**Volume per atom and density for a set of crystals of space group Pmmn**

For this exercise I calculated the volume per atom and density of 18 crystals of space group Pmmn with MACE-MPA-0, running MACE, and collected the results in the table below. The mean atomic mass column is taken from the formula, not from the calculations.

| crystal | volume per atom (Å³) | density (g/cm³) | mean atomic mass (u) |
|---|---|---|---|
| TiTaWMo | 16.479 | 12.8 | 127.2 |
| NiPtGe | 14.203 | 12.7 | 108.8 |
| HfPd4Si | 15.821 | 11.1 | 105.4 |
| Hf2SiC | 15.592 | 10.6 | 99.3 |
| Sn2SeS | 26.474 | 5.5 | 87.1 |
| CoAg | 14.655 | 9.5 | 83.4 |
| TaNbN2 | 10.837 | 11.6 | 75.5 |
| OsB2 | 8.975 | 13.1 | 70.6 |
| TiNb | 17.692 | 6.6 | 70.4 |
| PdSi | 14.268 | 7.8 | 67.3 |
| Zn2SeS | 17.896 | 5.6 | 60.4 |
| HfTiO4 | 10.808 | 7.4 | 48.4 |
| CoRuSi4 | 13.987 | 5.4 | 45.4 |
| SrCu2O3 | 13.653 | 5.3 | 43.8 |
| CoSi | 11.065 | 6.5 | 43.5 |
| InBN2 | 12.642 | 5.0 | 38.4 |
| ScGaN2 | 10.596 | 5.6 | 35.7 |
| CaZnO2 | 12.118 | 4.7 | 34.4 |

- The density ranges from 4.7 g/cm³ for CaZnO2 up to 13.1 g/cm³ for OsB2.
- As a rule, where the density is higher, the mean atomic mass is higher too.
- Compare PdSi with Sn2SeS: with density values of 7.8 g/cm³ and 5.5 g/cm³, the density of PdSi is higher. Its mean atomic mass, however, is lower, at 67.3 u against 87.1 u.
- Why is Sn2SeS less dense than PdSi when its atoms are heavier? Each atom takes up more space, 26.474 Å³ against 14.268 Å³. Density is mean atomic mass over volume per atom, so the larger volume outweighs the extra mass.
- I split the table into the 3 crystals that contain oxygen and the remaining ones. Their mean densities are 5.8 g/cm³ and 8.6 g/cm³.